**Crystals that contain arsenic: Poisson's ratio, volume per atom, longitudinal speed of sound and Debye temperature**

Below you'll find 15 crystals that contain arsenic with their Poisson's ratio, volume per atom, longitudinal speed of sound and Debye temperature. These are calculated values. The method was PET-OMat-S, run in UPET 0.3.1.

| crystal | Poisson's ratio | volume per atom (Å³) | longitudinal speed of sound (km/s) | elastic Debye temperature (K) |
|---|---|---|---|---|
| RbSr3AsSe2 (P4/mmm) | 0.2684 | 37.667 | 3.63 | 202.1 |
| InAs (zinc blende) | 0.2735 | 29.683 | 3.97 | 237.5 |
| CdSnAs2 (P-4m2) | 0.3143 | 29.569 | 3.57 | 200.1 |
| Ga2InSbAs2 (Imm2) | 0.2612 | 27.675 | 4.06 | 252.8 |
| In6AsP5 (P3m1) | 0.2704 | 26.965 | 4.50 | 278.9 |
| Al2In4As5P (P1) | 0.2681 | 26.841 | 4.51 | 280.7 |
| AlGa2Cd3As3Se3 (Cm) | 0.2876 | 26.500 | 4.09 | 248.6 |
| Ga6Sb3As2P (P31m) | 0.2492 | 26.384 | 4.27 | 273.9 |
| Al2In3As3P2 (R3m) | 0.2732 | 25.846 | 4.77 | 298.7 |
| KNa2As (Heusler) | 0.2658 | 25.816 | 3.65 | 230.9 |
| Ga3SbAsP (Imm2) | 0.2443 | 24.765 | 4.61 | 303.9 |
| Ga4In2As3P3 (P3m1) | 0.2623 | 24.171 | 4.71 | 306.3 |
| Na4Zn3HgAs4 (I-42m) | 0.3009 | 21.927 | 3.41 | 216.1 |
| PtAs2 (Pa-3) | 0.2649 | 18.569 | 4.86 | 343.9 |
| B4AsP3 (I-42m) | 0.1307 | 12.268 | 9.59 | 884.8 |

The highest Poisson's ratio belongs to CdSnAs2, with 0.3143. The lowest belongs to B4AsP3, with 0.1307. Poisson's ratio and Debye temperature mostly move in opposite directions. Where the Poisson's ratio is higher, the Debye temperature is usually lower. Against this, AlGa2Cd3As3Se3 has a higher Poisson's ratio than RbSr3AsSe2 (0.2876 against 0.2684). Its Debye temperature, 248.6 K, is higher than that of RbSr3AsSe2, 202.1 K. The 7 crystals that contain phosphorus have a mean Poisson's ratio of 0.2426. The others average 0.2796.